For 15 crystals of space group Pm, the mean nearest-neighbour distance, maximum zone-centre phonon frequency without LO shift and density were calculated with SevenNet-l3i5, using SevenNet, and the results are collected in the following table.

```
crystal       mean nearest-neighbour distance (Å)  max. phonon at Γ, no LO shift (cm⁻¹)  density (g/cm³)
PdPt3Si3Ge                                  2.452                                   362            11.19
HfTiNb3Ru5                                  2.695                                   203            10.46
NbCo3Ru3Mo                                  2.567                                   243            10.41
Ni2PdPtGe4                                  2.427                                   238             9.73
Zr4CoPt3Si4                                 2.545                                   354             9.57
Pd4Si3Ge                                    2.480                                   329             7.78
CoNi3Si2Ge2                                 2.327                                   364             7.10
Cd3CuSn2O8                                  2.135                                   594             7.02
HfGeSn2O8                                   2.007                                   754             6.35
ZrHfGe2O8                                   1.852                                   841             6.34
Cd4Ni2Te3Se3                                2.543                                   218             5.86
Cd4Fe2Te3Se3                                2.629                                   199             5.41
Ga4Sb2AsP                                   2.479                                   322             5.10
Mg3Zn4CdO8                                  2.003                                   584             4.63
Ca2ZrSnO6                                   2.111                                   720             4.49
```

The maximum zone-centre phonon frequency without LO shift is highest for ZrHfGe2O8, at 841 cm⁻¹, and lowest for Cd4Fe2Te3Se3, at 199 cm⁻¹. As a rule, though with some exceptions, the crystals with a larger mean nearest-neighbour distance are those with a lower maximum zone-centre phonon frequency without LO shift. Zr4CoPt3Si4 departs from this trend. Its mean nearest-neighbour distance is larger than that of Ni2PdPtGe4 (2.545 Å against 2.427 Å), yet its maximum zone-centre phonon frequency without LO shift is higher (354 cm⁻¹ against 238 cm⁻¹). A mean maximum zone-centre phonon frequency without LO shift of 699 cm⁻¹ is found for the 5 crystals that contain oxygen, as against 283 cm⁻¹ for the rest of the table.